### A table of crystals of three elements with their formation energy and volume per atom

The table lists 7 crystals of three elements with their formation energy and volume per atom, calculated with PBE in CP2K. Only the mean atomic mass is taken from the formula. The other values are calculated.

<table>
<tr><th>crystal</th><th>formation energy (eV/atom)</th><th>volume per atom (Å³)</th><th>mean atomic mass (u)</th></tr>
<tr><td>Al5BiSb4 (R3m)</td><td>-0.1117</td><td>30.890</td><td>83.09</td></tr>
<tr><td>Na7InO4 (Cmmm)</td><td>-0.9599</td><td>18.206</td><td>28.31</td></tr>
<tr><td>TiTaGe2 (R-3m)</td><td>-0.2173</td><td>17.830</td><td>93.52</td></tr>
<tr><td>TaNbAl10 (P312)</td><td>-0.1843</td><td>16.315</td><td>45.31</td></tr>
<tr><td>Zr2SN (P4/mmm)</td><td>-1.3127</td><td>14.970</td><td>57.13</td></tr>
<tr><td>Nb3CN2 (Amm2)</td><td>-0.8574</td><td>11.901</td><td>53.12</td></tr>
<tr><td>YGaO3 (I4/mcm)</td><td>-2.5579</td><td>11.342</td><td>41.33</td></tr>
</table>

Among these crystals, YGaO3 has the smallest volume per atom, 11.342 Å³, while that of Al5BiSb4 is largest, 30.890 Å³. A higher formation energy tends to go with a larger volume per atom in this table. For TaNbAl10 and Na7InO4, the formation energy is -0.1843 eV/atom and -0.9599 eV/atom, and the volume per atom is 16.315 Å³ and 18.206 Å³. Here the crystal with the higher formation energy has the smaller volume per atom, against the tendency.